### Results for crystals that contain gallium: minimum direct gaps

The following table holds calculated values of the minimum direct gaps for 20 crystals that contain gallium. The calculations were done with HSE06@PBE in GPAW. The crystal structures had been relaxed with r2SCAN+D3(BJ) before these calculations were made. Unlike the other columns, the mean atomic mass follows from the formula and not from the calculations.

<table>
<tr><th>crystal</th><th>structure</th><th>minimum direct gap (eV)</th><th>mean atomic mass (u)</th></tr>
<tr><td>GaN5O14</td><td>I-4</td><td>3.95</td><td>18</td></tr>
<tr><td>GaB7P8</td><td>Pmm2</td><td>1.15</td><td>25</td></tr>
<tr><td>AlGa3B2N6</td><td>Cm</td><td>2.83</td><td>28</td></tr>
<tr><td>AlGa2BN4</td><td>Pmm2</td><td>3.78</td><td>29</td></tr>
<tr><td>AlGa2BP4</td><td>Pmm2</td><td>2.35</td><td>38</td></tr>
<tr><td>GaS</td><td>P6_3/mmc</td><td>2.69</td><td>51</td></tr>
<tr><td>GaS</td><td>P6_3mc</td><td>2.65</td><td>51</td></tr>
<tr><td>Ga3InS4</td><td>P3m1</td><td>2.18</td><td>57</td></tr>
<tr><td>GaInS2</td><td>P-3m1</td><td>1.89</td><td>62</td></tr>
<tr><td>GaInS2</td><td>P3m1</td><td>1.83</td><td>62</td></tr>
<tr><td>Ga6Se5S</td><td>Cm</td><td>1.83</td><td>70</td></tr>
<tr><td>GaSe</td><td>P-6m2</td><td>1.72</td><td>74</td></tr>
<tr><td>GaSe</td><td>P6_3/mmc</td><td>1.72</td><td>74</td></tr>
<tr><td>Ga6Te2Se3S</td><td>Cm</td><td>1.48</td><td>79</td></tr>
<tr><td>Ga4TeSe3</td><td>P-3m1</td><td>1.34</td><td>80</td></tr>
<tr><td>Ga4In4Se7S</td><td>Pm</td><td>1.21</td><td>83</td></tr>
<tr><td>GaIn3Se3S</td><td>Cm</td><td>1.18</td><td>85</td></tr>
<tr><td>GaInSe2</td><td>Cm</td><td>1.98</td><td>86</td></tr>
<tr><td>GaSb3Te2SeS3</td><td>Cm</td><td>0.85</td><td>87</td></tr>
<tr><td>GaIn3Se4</td><td>Pm</td><td>1.06</td><td>91</td></tr>
</table>

Where the minimum direct gap is larger, the mean atomic mass is mostly lower. Against this tendency, GaInSe2 has a larger minimum direct gap than GaB7P8 (1.98 eV against 1.15 eV) and still a higher mean atomic mass (86 u against 25 u). Averaged over the 3 crystals that contain nitrogen, the minimum direct gap comes to 3.52 eV. The other crystals give a mean of 1.71 eV.